Below are 9 crystals that contain selenium with their band gap and formation energy. The values come from PBE+D3(BJ) calculations run in GPAW 26.7.0. The mean atomic mass is taken from the formula of each crystal. It is not a result of the calculations.

```
crystal     structure  band gap (eV)  formation energy (eV/atom)  mean atomic mass (u)
Pt4TeSe3S4       P3m1          0.000                      0.0424                   106
NbW2Se2S4          Cm          0.000                     -0.9102                    83
BeCd2SeS2        P3m1          1.004                     -0.6080                    63
Ta2W2TeSe7       P3m1          0.000                     -0.6147                   117
ZrHfSe3S         P3m1          0.226                     -1.4297                    90
Ti2TeSe3        P-3m1          0.000                     -1.0130                    77
Sn5Se2S8        P-3m1          0.802                     -0.5116                    67
HfSn4Se2S8       P3m1          0.607                     -0.7381                    71
Ge2Se3S            Cm          0.819                     -0.2378                    69
```

- Where the band gap is larger, the mean atomic mass is mostly lower.
- ZrHfSe3S and Ti2TeSe3 go against this. Although ZrHfSe3S has the larger band gap of the two (0.226 eV and 0.000 eV), its mean atomic mass of 90 u is higher than the 77 u of Ti2TeSe3.
- Taken as a group, the 3 crystals that contain tellurium have a mean band gap of 0.000 eV. The remaining crystals have a mean of 0.576 eV.

As a rule, PBE+D3(BJ) underestimates band gaps compared with measurement. Whether all of these crystals can be made is not answered by such calculations. Some exist only on paper.